**Mean nearest-neighbour distance, Drude plasma energy and c-axis product of resistivity and mean free path in crystals that contain silicon**

This table covers 9 crystals that contain silicon. It shows mean nearest-neighbour distance, Drude plasma energy and c-axis product of resistivity and mean free path. Each value is a PBEsol result from the unnamed code.

| crystal | mean nearest-neighbour distance (Å) | Drude plasma energy (eV) | c-axis product of resistivity and mean free path (×10⁻¹⁶ Ω m²) |
|---|---|---|---|
| LaCuSi (P6_3/mmc) | 2.665 | 2.48 | 68.2 |
| Pd2SiGe (P4/mmm) | 2.661 | 6.83 | 6.8 |
| YSi2 (R-3m) | 2.577 | 4.38 | 24.2 |
| TaVSi (P3m1) | 2.501 | 4.40 | 16.4 |
| TaVSi2 (P-6m2) | 2.421 | 3.59 | 10.0 |
| Nb2SiC (P-6m2) | 2.354 | 3.29 | 29.4 |
| WMoSiB (P3m1) | 2.322 | 4.92 | 8.1 |
| NbSiC2 (R3m) | 1.954 | 3.82 | 12.3 |
| TaSi2C3 (P3m1) | 1.930 | 2.76 | 14.2 |

In most cases, the Drude plasma energy is lower when the c-axis product of resistivity and mean free path is larger. This is a tendency, not a law. Not every crystal fits. TaVSi has a larger c-axis product of resistivity and mean free path than TaVSi2 (16.4 ×10⁻¹⁶ Ω m² against 10.0 ×10⁻¹⁶ Ω m²), but a higher Drude plasma energy (4.40 eV against 3.59 eV). Compare the two ends. LaCuSi shows the largest c-axis product of resistivity and mean free path, 68.2 ×10⁻¹⁶ Ω m². Pd2SiGe shows the smallest c-axis product of resistivity and mean free path, 6.8 ×10⁻¹⁶ Ω m².